I calculated the maximum shift of a host atom and outward shift of the neighbours of 11 gallium vacancies with PBE, using VASP, and collect the results in the table below.

<table>
<tr><th>crystal</th><th>crystal structure</th><th>defect</th><th>max. shift of a host atom (Å)</th><th>mean outward shift of neighbours (Å)</th></tr>
<tr><td>Al3Ga2As3P2</td><td>Cm</td><td>Ga vacancy (next to 1 As and 3 P), cell of 29 atoms</td><td>0.156</td><td>-0.07</td></tr>
<tr><td>AlGaSe3</td><td>R-3</td><td>Ga vacancy, cell of 29 atoms</td><td>0.178</td><td>-0.03</td></tr>
<tr><td>GaN</td><td>wurtzite</td><td>Ga vacancy, cell of 35 atoms</td><td>0.219</td><td>0.20</td></tr>
<tr><td>Al4Ga4As3P5</td><td>Cm</td><td>Ga vacancy (site 1 of 4), cell of 31 atoms</td><td>0.273</td><td>-0.14</td></tr>
<tr><td>GaInN2</td><td>P3m1</td><td>Ga vacancy (site 2 of 2), cell of 31 atoms</td><td>0.283</td><td>0.28</td></tr>
<tr><td>Ga4InSb5</td><td>R3m</td><td>Ga vacancy (site 1 of 4), cell of 29 atoms</td><td>0.318</td><td>-0.30</td></tr>
<tr><td>Ga2InSb3</td><td>P3m1</td><td>Ga vacancy (site 2 of 2), cell of 23 atoms</td><td>0.399</td><td>-0.27</td></tr>
<tr><td>Ga6Sb2As3P</td><td>Cm</td><td>Ga vacancy (next to 1 As, 2 P and 1 Sb), cell of 23 atoms</td><td>0.504</td><td>-0.16</td></tr>
<tr><td>GaInSbAs</td><td>P3m1</td><td>Ga vacancy (next to 4 As), cell of 31 atoms</td><td>0.510</td><td>-0.11</td></tr>
<tr><td>CaGa4O7</td><td>C2/c</td><td>Ga vacancy (site 1 of 2), cell of 23 atoms</td><td>0.604</td><td>0.13</td></tr>
<tr><td>Al2Ga2AsN3</td><td>P3m1</td><td>Ga vacancy (next to 4 N), cell of 31 atoms</td><td>0.799</td><td>0.01</td></tr>
</table>

Across this set, the maximum shift of a host atom does not follow the outward shift of the neighbours in any clear way. Averaged over the 3 crystals that contain nitrogen, the outward shift of the neighbours is 0.16 Å. For the other crystals the mean is -0.12 Å.